The table below lists the shear modulus, elastic constant C33, elastic constant C12 and density of 10 crystals of three elements, all of which were calculated with SevenNet-0 in SevenNet 0.13.0.

```
crystal           shear modulus (GPa)  C33 (GPa)  C12 (GPa)  density (g/cm³)
Ba4BiSb (I4mm)                    8.7      54.55      13.09            5.405
AlIn4As5 (I-4)                   19.6      66.95      33.29            5.050
LaSnO (P4/nmm)                   13.3      79.57      41.72            6.446
In2Ni3Ag (I4mm)                  20.1     145.63      81.69            8.712
BaSbO3 (R-3)                     49.5     191.19     101.72            6.490
ZrCoO3 (R3c)                     50.0     186.15     124.24            5.484
ZrHf2N2 (R3m)                    53.5     228.57     151.65           11.128
CrFe8W3 (P3m1)                   81.1     364.78     205.89           12.096
Fe8CoNi3 (P-3m1)                 67.7     478.36     213.43            9.077
NiCuPt2 (P-6m2)                  54.5     309.05     232.33           15.331
```

Looking across the table, the elastic constant C12 and the density mostly move together, so that a higher elastic constant C12 usually comes with a higher density. This tendency does not hold everywhere. ZrCoO3 has a higher elastic constant C12 than In2Ni3Ag (124.24 GPa against 81.69 GPa), yet its density of 5.484 g/cm³ is lower than the 8.712 g/cm³ of In2Ni3Ag. Of all the entries, NiCuPt2 shows the highest density, namely 15.331 g/cm³, and AlIn4As5 the lowest, namely 5.050 g/cm³.